# The minimum direct gaps of crystals that contain tellurium from calculation

For 12 crystals that contain tellurium I computed the minimum direct gaps with r2SCAN. The calculations were carried out in GPAW, and the table summarizes the results. The mean atomic mass follows from the formula and does not depend on the calculations.

| crystal | mean atomic mass (u) | minimum direct gap (eV) |
|---|---|---|
| K3NaTe2O6 (P-3) | 41 | 4.2 |
| HfTeH2O6 (R-3) | 40 | 3.8 |
| Pb2TeO5 (C2/m) | 78 | 2.2 |
| Zn4Te3Se (I-42m) | 90 | 1.7 |
| ZnPbTeSe (P3m1) | 120 | 1.4 |
| Zn5Te2Se3 (Imm2) | 82 | 1.4 |
| ZnCd4Te5 (Imm2) | 115 | 1.2 |
| Ag6SbPTe6 (R3m) | 112 | 0.8 |
| MgCdHgTe3 (P3m1) | 120 | 0.8 |
| Ge3Sn2Te3S2 (Cm) | 90 | 0.7 |
| K2HgSnTe2S2 (Fmm2) | 90 | 0.5 |
| Zn2CdHg3Te6 (Cm) | 134 | 0.5 |

Averaged over the 3 crystals that contain oxygen, the minimum direct gap is 3.4 eV. For the other crystals the mean is 1.0 eV. The minimum direct gap and the mean atomic mass broadly run against each other in this table. A larger minimum direct gap usually comes with a lower mean atomic mass. The trend breaks down for ZnPbTeSe relative to Ge3Sn2Te3S2. Its minimum direct gap is larger, at 1.4 eV against 0.7 eV, but its mean atomic mass is higher, at 120 u against 90 u. The comparison of ZnCd4Te5 with K2HgSnTe2S2 runs against the tendency too: the minimum direct gap is larger for ZnCd4Te5 (1.2 eV) than for K2HgSnTe2S2 (0.5 eV), but the mean atomic mass of ZnCd4Te5 (115 u) is higher than the 90 u I calculate for K2HgSnTe2S2.